Gathered in the table are 9 films that contain titanium, together with their surface energy and mean nearest-neighbour distance as calculated with UPET using PET-MAD-S 1.6.

| crystal | crystal structure | film | surface energy (J/m²) | mean nearest-neighbour distance (Å) |
|---|---|---|---|---|
| TiSe(001) | Pnma | 6.3 Å | 0.65 | 2.5682 |
| ZrTi5N6(100) | C2/m | 6.4 Å | 1.62 | 2.0999 |
| TiSiGe(001) | C2/c | 10.9 Å | 1.68 | 2.5217 |
| Ti2AlGa(110) | Pmmm | 6.9 Å | 1.84 | 2.7828 |
| TiPt(100) | Pmma | 6.9 Å | 1.91 | 2.6589 |
| TiNbSi2(100) | Immm | 3.6 Å | 1.93 | 2.5696 |
| HfTiSi4(010) | Amm2 | 7.2 Å | 2.13 | 2.4782 |
| TiAl(001) | C2/m | 17.3 Å | 2.65 | 2.6991 |
| TiTaNbC3(11-20) | P3m1 | 7.7 Å | 3.72 | 2.1259 |

Of the crystals in the table, Ti2AlGa(110) has the largest mean nearest-neighbour distance, at 2.7828 Å, while ZrTi5N6(100) has the smallest, at 2.0999 Å. The surface energies do not follow the mean nearest-neighbour distances in any recognisable way across these crystals. With almost matching mean nearest-neighbour distances of 2.5682 Å and 2.5696 Å, TiSe(001) and TiNbSi2(100) nonetheless differ distinctly in surface energy (0.65 J/m² versus 1.93 J/m²).